### Computed formation energy and mean nearest-neighbour distance for a set of crystals of space group P4/mmm

Here we compare 8 crystals of space group P4/mmm in terms of their formation energy and mean nearest-neighbour distance. The values were computed with PBEsol, using VASP 6.6.1. The mean atomic mass is not a result of the calculations. It follows directly from the chemical formula.

| crystal | formation energy (eV/atom) | mean atomic mass (u) | mean nearest-neighbour distance (Å) |
|---|---|---|---|
| Cd7Si | 0.13 | 101.9 | 3.054 |
| NiAgPdSn | -0.25 | 97.9 | 2.687 |
| NbRu | -0.18 | 97.0 | 2.724 |
| Mn2AuSi | -0.14 | 83.7 | 2.514 |
| Fe9CoPd2 | 0.06 | 64.5 | 2.474 |
| KLaTiRuO6 | -2.50 | 42.3 | 2.094 |
| Sr2TiNbO6 | -3.15 | 41.2 | 2.124 |
| SrLi2CdH6 | -0.12 | 22.0 | 1.929 |

The mean atomic mass and the mean nearest-neighbour distance broadly go together: where the mean atomic mass is higher, the mean nearest-neighbour distance is usually larger as well. The tendency breaks down for NiAgPdSn and NbRu: NiAgPdSn has the higher mean atomic mass of the two (97.9 u against 97.0 u), yet its mean nearest-neighbour distance (2.687 Å) is smaller than that of NbRu (2.724 Å). The mean nearest-neighbour distance is largest for Cd7Si (3.054 Å) and smallest for SrLi2CdH6 (1.929 Å).